# Density, volume per atom, Poisson's ratio and Young's modulus of crystals that contain oxygen

Here we compare 18 crystals that contain oxygen. For each one the table gives the density, volume per atom, Poisson's ratio and Young's modulus. The values come from MACE-MPA-0 calculations in MACE.

<table>
<tr><th>crystal</th><th>structure</th><th>density (g/cm³)</th><th>volume per atom (Å³)</th><th>Poisson's ratio</th><th>Young's modulus (GPa)</th></tr>
<tr><td>Re3MoO12</td><td>Im-3m</td><td>6.367</td><td>13.8</td><td>0.2779</td><td>279.05</td></tr>
<tr><td>Cd2SiGeO6</td><td>P2_1/c</td><td>6.913</td><td>10.1</td><td>0.2777</td><td>265.13</td></tr>
<tr><td>Mg4ZnO5</td><td>Immm</td><td>4.132</td><td>9.7</td><td>0.2316</td><td>245.84</td></tr>
<tr><td>K2NbBiO6</td><td>Fm-3m</td><td>5.490</td><td>14.4</td><td>0.2182</td><td>206.53</td></tr>
<tr><td>Al3InO6</td><td>C2/m</td><td>4.375</td><td>11.1</td><td>0.2637</td><td>204.37</td></tr>
<tr><td>TiTaO4</td><td>P-42_1m</td><td>7.056</td><td>11.5</td><td>0.3248</td><td>203.74</td></tr>
<tr><td>Ti2TaNbO8</td><td>Pnc2</td><td>6.067</td><td>11.3</td><td>0.3394</td><td>199.24</td></tr>
<tr><td>Sr2ZrTaO6</td><td>P4/mmm</td><td>6.420</td><td>14.1</td><td>0.2973</td><td>198.10</td></tr>
<tr><td>ZrNbO4</td><td>P2_1</td><td>5.902</td><td>11.6</td><td>0.3112</td><td>185.13</td></tr>
<tr><td>ScNbO4</td><td>Pmc2_1</td><td>4.878</td><td>11.5</td><td>0.2921</td><td>182.68</td></tr>
<tr><td>LuTaO4</td><td>P1</td><td>9.083</td><td>12.8</td><td>0.3101</td><td>169.44</td></tr>
<tr><td>DyTaO4</td><td>P2/c</td><td>8.950</td><td>12.6</td><td>0.3016</td><td>164.92</td></tr>
<tr><td>LaZn2SbO6</td><td>R-3</td><td>5.790</td><td>14.0</td><td>0.3393</td><td>122.37</td></tr>
<tr><td>SrCaAu4O8</td><td>I-4</td><td>8.775</td><td>14.1</td><td>0.3050</td><td>103.01</td></tr>
<tr><td>ZrHfNb2O8</td><td>C222</td><td>5.816</td><td>13.9</td><td>0.3904</td><td>89.80</td></tr>
<tr><td>La4TeS3O4</td><td>Cm</td><td>5.663</td><td>20.6</td><td>0.3320</td><td>88.61</td></tr>
<tr><td>Al3In3WO12</td><td>R3</td><td>6.192</td><td>11.3</td><td>0.4151</td><td>78.60</td></tr>
<tr><td>LiTaO3</td><td>Cmcm</td><td>5.300</td><td>14.8</td><td>0.3941</td><td>39.98</td></tr>
</table>

Al3In3WO12 has the highest Poisson's ratio in the table, at 0.4151. K2NbBiO6 has the lowest, at 0.2182. The table shows a trend. The Young's modulus is usually lower in crystals whose Poisson's ratio is higher. An exception is Ti2TaNbO8 against SrCaAu4O8: Ti2TaNbO8 has the higher Poisson's ratio of the two (0.3394 against 0.3050), yet its Young's modulus of 199.24 GPa is higher than that of SrCaAu4O8 (103.01 GPa). TiTaO4 and ScNbO4 also break the trend. TiTaO4 has the higher Poisson's ratio, 0.3248 against 0.2921. Yet its Young's modulus is higher than that of ScNbO4, 203.74 GPa against 182.68 GPa.